Each row gives the minimum direct gap, ionisation energy and electron affinity of one of 7 films that contain chlorine, as calculated with HSE06@PBE in GPAW. The geometries come from a prior relaxation with LDA.

| crystal | crystal structure | film | minimum direct gap (eV) | ionisation energy (eV) | electron affinity (eV) |
|---|---|---|---|---|---|
| PbClF(100) | P4/nmm | 4.0 Å | 4.96 | 7.63 | 2.79 |
| Cs2TeCl6(111) | Fm-3m | 11.6 Å | 3.44 | 6.44 | 3.16 |
| Na2BrCl(11-20) | R-3m | 4.0 Å | 5.33 | 7.14 | 1.81 |
| CsICl2(11-20) | R-3m | 9.0 Å | 3.36 | 6.37 | 3.18 |
| YClO(101) | P4/nmm | 9.9 Å | 5.89 | 7.57 | 1.70 |
| Ba2PCl(11-20) | R-3m | 4.6 Å | 1.88 | 3.33 | 1.46 |
| CsCl(110) | CsCl type | 11.2 Å | 5.71 | 6.44 | 0.73 |

- The highest ionisation energy in the table belongs to PbClF(100) (7.63 eV), the lowest to Ba2PCl(11-20) (3.33 eV).
- Minimum direct gap and ionisation energy tend to rise together in this table.
- An exception: CsCl(110), with minimum direct gap 5.71 eV, has an ionisation energy of 6.44 eV, while PbClF(100), with minimum direct gap 4.96 eV, has 7.63 eV. So CsCl(110) has the larger minimum direct gap, but its ionisation energy is lower.